**Maximum atomic spin moment and formation energy of crystals of three elements**

The table below lists the maximum atomic spin moment and formation energy of 11 crystals of three elements, calculated with r2SCAN in the unnamed plane-wave code.

\begin{tabular}{lrr}
\hline
crystal & max. spin moment of an atom (μB) & formation energy (eV/atom) \\
\hline
VCo6Ge6 (P6/mmm) & 2.18 & -0.067 \\
KFeBr4 (P4/mmm) & 3.78 & -1.114 \\
SrMnF6 (Fm-3m) & 2.56 & -3.294 \\
Co8BC3 (C2/m) & 0.86 & 0.175 \\
Fe5Co3Ni2 (Cmmm) & 3.10 & -0.123 \\
HfCoF6 (Fm-3m) & 2.63 & -3.302 \\
MnInCu4 (P6\_3mc) & 4.31 & -0.066 \\
Ti2CrN3 (Immm) & 2.24 & -1.554 \\
V3MoO8 (Cm) & 1.24 & -2.419 \\
HoNiSb (half-Heusler) & 3.73 & -0.876 \\
CaCo2O6 (P-31m) & 1.08 & -1.434 \\
\hline
\end{tabular}

The largest maximum atomic spin moment belongs to MnInCu4, at 4.31 μB. The smallest belongs to Co8BC3, at 0.86 μB. Sorting by the formation energy does not put the maximum atomic spin moment in any recognisable order here. For the 5 entries that contain cobalt, the maximum atomic spin moment averages 1.97 μB. The remaining entries average 2.98 μB.